Table of maximum gap near the Fermi level and substitution energy for point defects in crystals that contain antimony

Listed below are 10 point defects in crystals that contain antimony with their maximum gap near the Fermi level and substitution energy. All values were computed with rev-vdW-DF2 using Quantum ESPRESSO 7.5.

| crystal | crystal structure | defect | max. gap near the Fermi level (eV) | substitution energy (eV) |
|---|---|---|---|---|
| BiSb3Se6 | R3m | Mg-doped, cell of 30 atoms | 0.246 | -1.61 |
| PbSb2Te4 | R-3m | Cl-doped, cell of 28 atoms | 0.259 | -0.34 |
| GeSb2Se4 | R3m | Br-doped, cell of 28 atoms | 0.244 | -0.33 |
| GeBiSbTe4 | R3m | Se-doped, cell of 28 atoms | 0.351 | -0.21 |
| GeSb2S4 | R3m | Ga-doped, cell of 28 atoms | 0.409 | -0.20 |
| SnBiSbTe4 | R3m | Ge-doped, cell of 28 atoms | 0.212 | 0.41 |
| Sb2Te3 | R-3m | Hg-doped, cell of 35 atoms | 0.371 | 0.50 |
| Ge2Sb2Te5 | P-3m1 | Cu-doped, cell of 36 atoms | 0.351 | 0.59 |
| SbSeI | P2_1/c | As-doped, cell of 36 atoms | 1.081 | 1.41 |
| GeSb2Te4 | R3m | B-doped, cell of 28 atoms | 0.422 | 2.35 |

At the two ends of the range in maximum gap near the Fermi level stand As-doped SbSeI, with 1.081 eV, and Ge-doped SnBiSbTe4, with 0.212 eV. A larger maximum gap near the Fermi level generally goes with a higher substitution energy. Compare Cl-doped PbSb2Te4 and Ge-doped SnBiSbTe4. The maximum gap near the Fermi level is larger for Cl-doped PbSb2Te4 (0.259 eV) than for Ge-doped SnBiSbTe4 (0.212 eV), while the substitution energy is lower for Cl-doped PbSb2Te4 (-0.34 eV) than for Ge-doped SnBiSbTe4 (0.41 eV).

All defects are taken as neutral, and their energies are for atoms exchanged with the pure elements.